**Results for films with (100) faces, ionisation energy, minimum direct gap and electron affinity**

Here are calculated values for 9 films with (100) faces, covering ionisation energy, minimum direct gap and electron affinity, obtained with HSE06@PBE using GPAW. The crystal structures were relaxed beforehand with PBE.

| crystal | crystal structure | film | ionisation energy (eV) | minimum direct gap (eV) | electron affinity (eV) |
|---|---|---|---|---|---|
| ZrO2(100) | P4_2/nmc | 16.3 Å | 6.857 | 5.5 | 1.4 |
| TaSi2BiO8(100) | I-4m2 | 10.3 Å | 7.475 | 3.9 | 3.6 |
| Ga2O3(100) | C2/m | 12.1 Å | 8.400 | 3.6 | 4.8 |
| Al2GaP3(100) | I-4m2 | 3.9 Å | 6.397 | 3.1 | 3.4 |
| MgBe2Pb2S5(100) | C2/m | 19.3 Å | 5.775 | 1.8 | 4.8 |
| In3AsP2(100) | I-4m2 | 6.4 Å | 5.451 | 1.6 | 4.3 |
| AlGa2SbAs2(100) | Imm2 | 8.4 Å | 5.133 | 1.3 | 3.8 |
| GaInAsP(100) | Pmn2_1 | 6.2 Å | 5.546 | 1.1 | 4.4 |
| Li2AgSb(100) | Cmcm | 12.1 Å | 3.637 | 0.8 | 2.9 |

Crystals with a larger minimum direct gap tend to have a higher ionisation energy as well, though the trend is not strict. One pair that goes against the trend is ZrO2(100) and Ga2O3(100). The minimum direct gap is 5.5 eV for ZrO2(100) and 3.6 eV for Ga2O3(100), while the ionisation energy is 6.857 eV and 8.400 eV, so the ionisation energy of ZrO2(100) is lower despite its larger minimum direct gap. The mean minimum direct gap is 4.3 eV over the 3 crystals that contain oxygen and 1.6 eV over the others.